Results for films that contain nitrogen: density of states near the Fermi level and work function

For 6 films that contain nitrogen, the table gives the density of states near the Fermi level and work function, all calculated in SIESTA at the vdW-DF-cx level. Before these calculations, all structures had been relaxed with PBE.

| crystal | crystal structure | film | DOS within 0.2 eV of the Fermi level (states/eV per atom) | work function (eV) |
|---|---|---|---|---|
| CoN(110) | zinc blende | 4.5 Å | 0.70 | 5.0 |
| NbN(11-20) | NiAs type | 6.0 Å | 0.69 | 3.7 |
| MoN(11-20) | P6_3/mmc | 4.3 Å | 0.46 | 4.0 |
| TiMoN2(10-10) | P-3m1 | 9.9 Å | 0.44 | 4.1 |
| Zr2HfCN2(001) | Immm | 9.8 Å | 0.36 | 2.1 |
| Hf5CN4(110) | I4/m | 10.2 Å | 0.32 | 2.4 |

The work function ranges from 2.1 eV for Zr2HfCN2(001) up to 5.0 eV for CoN(110). There is a general tendency here: the work function is mostly larger where the density of states near the Fermi level is higher. NbN(11-20) and TiMoN2(10-10) go against the trend. With 0.69 states/eV per atom against 0.44 states/eV per atom, NbN(11-20) has the higher density of states near the Fermi level, yet its work function of 3.7 eV is smaller than the 4.1 eV of TiMoN2(10-10).